# Data on crystals of three elements: Fermi velocity and density

Listed here are 11 crystals of three elements together with their Fermi velocity and density, which were computed with r2SCAN using VASP.

| crystal | structure | mean Fermi velocity (×10⁵ m/s) | density (g/cm³) |
|---|---|---|---|
| Li2HgBi | F-43m | 5.009 | 7.712 |
| Co2NiPt | Pmmm | 3.554 | 12.782 |
| TiWGe2 | Pmm2 | 6.198 | 10.017 |
| MoSiN2 | P4/mmm | 5.951 | 6.375 |
| Al2NiCu | P4mm | 6.780 | 5.765 |
| BePt2Si | Heusler | 8.186 | 13.839 |
| TiTaSi2 | P4/mmm | 4.576 | 7.083 |
| Lu2MgAl | Heusler | 4.597 | 7.247 |
| In2TeN | R-3m | 8.032 | 7.549 |
| ZnNiAg2 | P4/mmm | 6.680 | 9.709 |
| TaWN2 | P-3m1 | 6.220 | 15.692 |

The values give no clear sign that the Fermi velocity depends on the density here. The density ranges from 5.765 g/cm³ for Al2NiCu up to 15.692 g/cm³ for TaWN2.